## Gap between filled and empty levels and maximum atomic spin moment of point defects in crystals that contain germanium

This table gives calculated gap between filled and empty levels and maximum atomic spin moment for 9 point defects in crystals that contain germanium. All values come from PBE calculations that we run in CP2K. We first relax all structures with PBEsol and then carry out the calculations on them.

```
crystal     crystal structure                                      defect  gap between filled and empty levels (eV)  max. spin moment of an atom (μB)
Ge2SiN4                 I-42d                Si vacancy, cell of 27 atoms                                      0.25                               0.8
Si4GeSnN8                  Pm   N vacancy (site 1 of 8), cell of 27 atoms                                      0.08                               0.3
SiGeO4                 C222_1                  Al-doped, cell of 24 atoms                                      0.07                               0.2
ZrHfGe2O8                 I-4                   P-doped, cell of 24 atoms                                      0.09                               0.4
GeSnSb2Te5                 Cm  Te vacancy (site 4 of 5), cell of 35 atoms                                      0.00                               0.0
TiGeO3                      –           Al-doped, sheet, cell of 30 atoms                                      0.00                               0.2
Si3Ge3N8                   C2                   O-doped, cell of 28 atoms                                      0.34                               0.6
Zn2GeO4                 I-42d                Ge vacancy, cell of 27 atoms                                      0.42                               0.9
MgGeN2                   R-3m     far pair of C dopants, cell of 28 atoms                                      0.00                               0.4
```

Crystals with a larger gap between filled and empty levels tend to have a larger maximum atomic spin moment as well. The trend breaks for Al-doped SiGeO4 and MgGeN2 (far pair of C dopants). Although the gap between filled and empty levels of Al-doped SiGeO4 is larger (0.07 eV, compared with 0.00 eV for MgGeN2 (far pair of C dopants)), the maximum atomic spin moment of Al-doped SiGeO4 is smaller (0.2 μB, compared with 0.4 μB).